## Crystals that contain lead: volume per atom and maximum zone-centre phonon frequency without LO shift

We calculated the volume per atom and maximum zone-centre phonon frequency without LO shift of 14 crystals that contain lead. The method was PET-OMat-S, and the program was UPET 0.3.1. The mean atomic mass is given for reference. It is obtained from the formula, not from the calculations.

| crystal | structure | volume per atom (Å³) | max. phonon at Γ, no LO shift (cm⁻¹) | mean atomic mass (u) |
|---|---|---|---|---|
| Si4PbC5 | P3m1 | 11.931 | 900 | 38 |
| VAg2PbO4 | P-6m2 | 16.574 | 673 | 67 |
| Au2PbS3 | Cc | 35.234 | 330 | 116 |
| Zn2Pb2As3P | C2 | 26.888 | 304 | 100 |
| Li2SnPb | Heusler | 21.723 | 256 | 85 |
| BaPb2S3 | P-3m1 | 29.226 | 230 | 108 |
| GePbSeS | Pmm2 | 26.747 | 229 | 98 |
| Cs2SnPbCl6 | P4/mmm | 36.784 | 226 | 80 |
| Zn3PbTe2Se2 | R3m | 31.927 | 219 | 102 |
| Hg2Pb2Se3S | Pm | 30.241 | 199 | 136 |
| SrZrGa2Pb2 | Amm2 | 27.281 | 176 | 122 |
| HgPb2Te3 | Imm2 | 34.792 | 122 | 166 |
| HfPb | CsCl type | 23.970 | 105 | 193 |
| GePbI4 | C2/m | 39.401 | 90 | 131 |

Mean atomic mass and maximum zone-centre phonon frequency without LO shift tend to move in opposite directions. Where the mean atomic mass is higher, the maximum zone-centre phonon frequency without LO shift is usually lower. The trend does not hold for Au2PbS3 and Cs2SnPbCl6. Au2PbS3 has a higher mean atomic mass than Cs2SnPbCl6 (116 u and 80 u). Its maximum zone-centre phonon frequency without LO shift of 330 cm⁻¹ is still higher than the 226 cm⁻¹ of Cs2SnPbCl6. The maximum zone-centre phonon frequency without LO shift of Si4PbC5 is the highest in this set, at 900 cm⁻¹. At the other end, GePbI4 has a maximum zone-centre phonon frequency without LO shift of 90 cm⁻¹.